For 15 crystals that contain arsenic, the density and mean nearest-neighbour distance were computed with PBEsol using VASP, and the results are collected in the following table. No calculation is involved in the mean atomic mass, which is determined by the formula.

| crystal | structure | mean atomic mass (u) | density (g/cm³) | mean nearest-neighbour distance (Å) |
|---|---|---|---|---|
| NaAsH4O5 | P2_1/m | 17 | 2.667 | 1.3078 |
| AlGa5As2N4 | Cm | 48 | 5.638 | 2.0309 |
| GaIn5As2N4 | P31m | 71 | 6.442 | 2.1850 |
| Al5B2As7 | R3m | 49 | 3.981 | 2.2929 |
| Ga2Sb2As3P | Pm | 80 | 5.176 | 2.4562 |
| GaInAsP | I-4m2 | 73 | 5.019 | 2.4587 |
| GaIn2As2P | Imm2 | 80 | 5.254 | 2.4741 |
| Al2Ga2InAs5 | Imm2 | 68 | 4.761 | 2.4768 |
| Ga5Sb2As3 | R3m | 82 | 5.421 | 2.4981 |
| As2Te2S | Cm | 87 | 5.663 | 2.5467 |
| In3As2P | C222_1 | 88 | 5.330 | 2.5818 |
| NaZn4As3 | P4/mmm | 64 | 5.221 | 2.6199 |
| Sr2AsH | P4/mmm | 63 | 4.082 | 2.6913 |
| AgAs | NiAs type | 91 | 7.828 | 2.7062 |
| In2BiAs | I-42d | 128 | 6.519 | 2.7157 |

The densities roughly follow the mean atomic masses, with the higher densities found mostly among the crystals of higher mean atomic mass. Compare GaInAsP and AlGa5As2N4: the mean atomic mass is higher for GaInAsP (73 u against 48 u), whereas the density of GaInAsP is lower (5.019 g/cm³ against 5.638 g/cm³). This does not follow the tendency. The volume per atom is 24.02 Å³ for GaInAsP and 14.27 Å³ for AlGa5As2N4. This difference accounts for the lower density of GaInAsP, even though its atoms are heavier. Of the crystals listed, AgAs has the highest density, 7.828 g/cm³, and NaAsH4O5 has the lowest density, 2.667 g/cm³. It cannot be concluded from these calculations that all of the crystals can be prepared, and some of them exist only on paper.